The table below lists formation energy and lattice parameter a for 8 crystals of space group R-3m that contain sulfur. All values were calculated with AM05 in SIESTA.

| crystal | formation energy (eV/atom) | a (Å) |
|---|---|---|
| Rh3Pb2S2 | -0.35 | 5.71 |
| Ni3Pb2S2 | -0.28 | 5.55 |
| Co3Pb2S2 | -0.17 | 5.41 |
| Na6CS | 0.24 | 4.84 |
| Sn2SeS | -0.46 | 4.18 |
| Ge2SeS | -0.26 | 3.90 |
| ZnPbS2 | -0.50 | 3.85 |
| Li4Tl2CS | 0.02 | 3.83 |

There is no clear link between formation energy and lattice parameter a among these crystals. The 4 crystals that contain lead have a mean formation energy of -0.33 eV/atom. The others average -0.12 eV/atom.